Computed volume per atom and density for crystals of four elements

We ran PBEsol in Quantum ESPRESSO 7.5 on 10 crystals of four elements. What came out is the volume per atom and density you see in the table. The mean atomic mass isn't a calculated result. It follows straight from the formula.

\begin{tabular}{lrrrr}
\hline
crystal & structure & mean atomic mass (u) & volume per atom (Å³) & density (g/cm³) \\
\hline
MgCd2Te2Se & Cm & 97 & 31.73 & 5.09 \\
LaRu3SiGe & P6\_3/mmc & 90 & 16.73 & 8.98 \\
Ti2CoRuSb2 & R3m & 83 & 17.63 & 7.84 \\
GaBiTeO6 & P312 & 56 & 12.92 & 7.17 \\
K2TiBr2Cl4 & Imm2 & 48 & 27.10 & 2.91 \\
Ti2VWO8 & Pmmm & 38 & 10.41 & 6.10 \\
Sc4GaInN6 & Pm & 37 & 11.11 & 5.58 \\
RbScTiO4 & I4mm & 35 & 14.82 & 3.88 \\
ZrSi2GeO8 & I-42m & 29 & 9.61 & 5.01 \\
Na2LiAlH6 & Fm-3m & 9 & 9.65 & 1.48 \\
\hline
\end{tabular}

Put the volume per atom next to the mean atomic mass. Mostly, when one goes up, so does the other. The trend isn't perfect. Compare K2TiBr2Cl4 with LaRu3SiGe. Volume per atom: 27.10 Å³ and 16.73 Å³. Mean atomic mass: 48 u and 90 u. So K2TiBr2Cl4 has the larger volume per atom, but its mean atomic mass is lower. Split the table. The 4 crystals that contain oxygen have a mean volume per atom of 11.94 Å³. The others have 18.99 Å³. Which crystal has the largest volume per atom? That's MgCd2Te2Se, at 31.73 Å³. The smallest belongs to ZrSi2GeO8, at 9.61 Å³.